# Calculated surface energy and mean nearest-neighbour distance of films with (010) faces that contain silicon

The surface energy and mean nearest-neighbour distance given here for 13 films with (010) faces that contain silicon are calculated values, obtained with PET-MAD-S 1.6 in UPET.

| crystal | crystal structure | film | surface energy (J/m²) | mean nearest-neighbour distance (Å) |
|---|---|---|---|---|
| Si2Ge3Sn2C(010) | Cm | 9.7 Å | 0.58 | 2.226 |
| PtSi(010) | Pnma | 10.8 Å | 1.60 | 2.388 |
| ZrTiSiGe(010) | P2_1/m | 3.7 Å | 1.72 | 2.560 |
| TiSiGe(010) | Fdd2 | 8.6 Å | 1.73 | 2.530 |
| ZrTiSi4(010) | P2_1/m | 7.3 Å | 1.74 | 2.482 |
| ZrSiC2(010) | Pmc2_1 | 12.5 Å | 2.00 | 1.950 |
| ZrHfSi2(010) | P2_1/m | 7.6 Å | 2.01 | 2.546 |
| TaW3Si8(010) | Cmmm | 3.9 Å | 2.02 | 2.503 |
| HfTiSi2(010) | P2_1/m | 7.4 Å | 2.03 | 2.495 |
| TiSi(010) | Pnma | 9.1 Å | 2.04 | 2.455 |
| SrHfRu4Si4(010) | C2/m | 4.1 Å | 2.04 | 2.418 |
| WMoSi4(010) | Cmmm | 11.8 Å | 2.11 | 2.547 |
| TiCoSi(010) | Pnma | 3.7 Å | 2.59 | 2.306 |

No clear relation between the surface energy and the mean nearest-neighbour distance is apparent in this table. The surface energy ranges from 0.58 J/m² for Si2Ge3Sn2C(010) to 2.59 J/m² for TiCoSi(010).